The table below listed the lattice parameter c, lattice parameter b and maximum zone-centre phonon frequency without LO shift of 9 crystals of space group P2/c, all calculated with CHGNet 0.3.0 in the chgnet package.

| crystal | c (Å) | b (Å) | max. phonon at Γ, no LO shift (cm⁻¹) |
|---|---|---|---|
| LuTaO4 | 5.25 | 5.79 | 774.26 |
| DyTaO4 | 5.36 | 5.53 | 776.72 |
| GdTaO4 | 5.41 | 5.61 | 771.55 |
| ZrGeO4 | 5.65 | 5.53 | 847.60 |
| TaInO4 | 5.23 | 5.88 | 741.51 |
| NbMnO4 | 5.05 | 5.78 | 700.16 |
| ZrWO4 | 6.05 | 5.70 | 746.70 |
| ZnTeO4 | 5.13 | 5.75 | 660.30 |
| ZnSeO4 | 4.84 | 5.68 | 736.68 |

The maximum zone-centre phonon frequency without LO shift was highest for ZrGeO4 and lowest for ZnTeO4, with values of 847.60 cm⁻¹ and 660.30 cm⁻¹. On the whole, the lattice parameter c was larger where the maximum zone-centre phonon frequency without LO shift was higher. One exception was DyTaO4. Its maximum zone-centre phonon frequency without LO shift of 776.72 cm⁻¹ was higher than the 746.70 cm⁻¹ of ZrWO4, but its lattice parameter c of 5.36 Å was smaller than the 6.05 Å of ZrWO4.